## Lattice parameter c and band gap across crystals of space group R-3c that contain bromine

Here we have 7 crystals of space group R-3c that contain bromine, and for each one the lattice parameter c and band gap were calculated with PBE, using VASP.

| crystal | c (Å) | band gap (eV) |
|---|---|---|
| K6Br4O | 15.991 | 1.67 |
| KLiBr3 | 16.137 | 0.00 |
| KNaBr3 | 16.464 | 0.00 |
| Rb6Br4O | 16.759 | 1.52 |
| Cs4PbBr6 | 17.573 | 3.91 |
| Cs4BaBr6 | 17.770 | 4.28 |
| Ag2Br3 | 19.121 | 0.00 |

Ag2Br3 comes out with the largest lattice parameter c in the table, 19.121 Å, while K6Br4O has the smallest, 15.991 Å. As far as this table goes, the lattice parameter c and the band gap have no clear connection. Usually the band gaps that PBE gives are smaller than the measured gaps.